### Crystals that contain sulfur compared by bulk modulus and elastic constant C33

For 15 crystals that contain sulfur, the bulk modulus and elastic constant C33 below were calculated with MACE-MPA-0 in MACE.

\begin{tabular}{lrrr}
\hline
crystal & structure & bulk modulus (GPa) & C33 (GPa) \\
\hline
Sn4Te3S5 & R3m & 28 & 45.70 \\
InAuS2 & P3m1 & 32 & 35.18 \\
In3Te2S & P-3m1 & 32 & 39.18 \\
MoSn3S8 & R-3m & 34 & 72.63 \\
Sn4SeS7 & R3m & 39 & 83.69 \\
Hf4SeS7 & R3m & 41 & 87.36 \\
Ge4SeS7 & R3m & 60 & 120.41 \\
Zn7Se3S4 & R3m & 63 & 122.74 \\
MgCu4S5 & R3m & 67 & 104.10 \\
AgAsS2 & R-3m & 69 & 84.63 \\
Zn2PbS3 & P-3m1 & 71 & 131.37 \\
ReWS6 & P4/m & 86 & 221.04 \\
TiNbS4 & P-4m2 & 105 & 147.12 \\
NiS & NiAs type & 135 & 245.90 \\
Zr6FeS2 & P-62m & 151 & 239.50 \\
\hline
\end{tabular}

Where the elastic constant C33 is higher, the bulk modulus tends to be higher as well. Compare Ge4SeS7 and AgAsS2: Ge4SeS7 has the higher elastic constant C33 (120.41 GPa, 84.63 GPa), but the lower bulk modulus (60 GPa, 69 GPa).